**Sheets that contain selenium with their computed electron affinity and energy above the bulk**

We calculated the electron affinity and energy above the bulk for 14 sheets that contain selenium using r2SCAN+D3(BJ) in VASP, and the results are gathered in the table.

```json
[
  {"crystal": "W2Se3S", "form": "single layer", "electron affinity (eV)": 3.69, "energy above the bulk (J/m²)": 0.458},
  {"crystal": "Pt2Se3S", "form": "2 layers", "electron affinity (eV)": 4.67, "energy above the bulk (J/m²)": 0.455},
  {"crystal": "PtSe2", "form": "2 layers", "electron affinity (eV)": 4.61, "energy above the bulk (J/m²)": 0.450},
  {"crystal": "HfTiSe4", "form": "3 layers", "electron affinity (eV)": 5.45, "energy above the bulk (J/m²)": 0.392},
  {"crystal": "Hf2TiSe6", "form": "2 layers", "electron affinity (eV)": 5.36, "energy above the bulk (J/m²)": 0.369},
  {"crystal": "Hf2TiSe3S3", "form": "single layer", "electron affinity (eV)": 5.44, "energy above the bulk (J/m²)": 0.350},
  {"crystal": "Zr2Hf3SeS9", "form": "2 layers", "electron affinity (eV)": 5.20, "energy above the bulk (J/m²)": 0.345},
  {"crystal": "ZrHfSe4", "form": "single layer", "electron affinity (eV)": 5.08, "energy above the bulk (J/m²)": 0.338},
  {"crystal": "GaSbTeSe2", "form": "2 layers", "electron affinity (eV)": 4.70, "energy above the bulk (J/m²)": 0.334},
  {"crystal": "TiSn2Se6", "form": "2 layers", "electron affinity (eV)": 5.72, "energy above the bulk (J/m²)": 0.319},
  {"crystal": "GeAsSe", "form": "2 layers", "electron affinity (eV)": 3.79, "energy above the bulk (J/m²)": 0.310},
  {"crystal": "HfSn2Se5S", "form": "2 layers", "electron affinity (eV)": 5.55, "energy above the bulk (J/m²)": 0.300},
  {"crystal": "GaSe", "form": "3 layers", "electron affinity (eV)": 3.72, "energy above the bulk (J/m²)": 0.266},
  {"crystal": "Mg2Al2Se5", "form": "2 layers", "electron affinity (eV)": 3.20, "energy above the bulk (J/m²)": 0.253}
]
```

The energy above the bulk spans a range from 0.253 J/m² for Mg2Al2Se5 up to 0.458 J/m² for W2Se3S, which mark the lowest and highest values in the set. In this table the electron affinity and the energy above the bulk show no clear relation to each other.